This table lists the lattice parameter c, volume per atom, density and formation energy of 7 crystals of space group I4/m that contain oxygen. We calculate all values with SevenNet-0+D3(BJ) in SevenNet 0.13.0.

```
crystal     c (Å)  volume per atom (Å³)  density (g/cm³)  formation energy (eV/atom)
Sr2ZrTiO6  8.1519                  13.0             5.22                      -3.306
Sr2TiSnO6  8.0802                  12.7             5.72                      -2.830
Sr2NbBiO6  8.6299                  14.9             6.38                      -2.518
Sr2TiPbO6  8.2730                  13.3             6.55                      -2.525
Ba2AgSbO6  9.1984                  14.9             6.70                      -1.810
Sr2HfSnO6  8.2818                  13.6             6.95                      -2.966
Ba2NbBiO6  8.7220                  16.0             6.98                      -2.545
```

In most cases, a crystal whose density is higher also has a larger volume per atom. Compare Sr2HfSnO6 with Sr2NbBiO6: Sr2HfSnO6 has a higher density (6.95 g/cm³ against 6.38 g/cm³), and still its volume per atom is smaller (13.6 Å³ against 14.9 Å³). Mean atomic mass (u) divided by volume per atom (Å³) gives density in u/Å³, and the factor 1.6605 turns this into g/cm³.